Minimum optical phonon frequency, bulk modulus, maximum zone-centre phonon frequency without LO shift and volume per atom of crystals of space group C2/m

Using VASP with PBEsol, the minimum optical phonon frequency, bulk modulus, maximum zone-centre phonon frequency without LO shift and volume per atom were calculated for 9 crystals of space group C2/m. The table shows the results.

```
crystal     min. optical phonon at Γ (cm⁻¹)  bulk modulus (GPa)  max. phonon at Γ, no LO shift (cm⁻¹)  volume per atom (Å³)
Y2ScAlN4                              99.65                 189                                   613                12.070
ScGaIn4N6                             63.54                 185                                   593                11.853
Y2ScGaN4                             -42.91                 179                                   597                12.534
Y2ScInN4                             110.49                 179                                   569                13.109
Sr2ZrHfN4                             80.27                 166                                   595                14.125
Mg4ZnO5                              146.64                 166                                   578                 9.412
GaIn2Cu3O6                            56.53                 144                                   673                12.731
InSb                                  13.68                  51                                    97                26.164
Sr2Sb2S3O2                            33.17                  49                                   633                21.332
```

On the whole, the volume per atom is smaller where the bulk modulus is higher. Compare Y2ScAlN4 with Mg4ZnO5. The bulk modulus of Y2ScAlN4 is higher (189 GPa against 166 GPa), while its volume per atom is larger (12.070 Å³ against 9.412 Å³). Splitting the table, the 5 crystals that contain nitrogen give a mean bulk modulus of 180 GPa and the remaining ones 102 GPa. Y2ScAlN4 has the highest bulk modulus in the table, 189 GPa, and Sr2Sb2S3O2 the lowest, 49 GPa.

When reading the phonon frequencies below, treat any negative value as an imaginary frequency. Such a frequency shows that the structure is not stable in this form. Calculations of this kind do not show whether all of these crystals can be made, and some of them exist only on paper.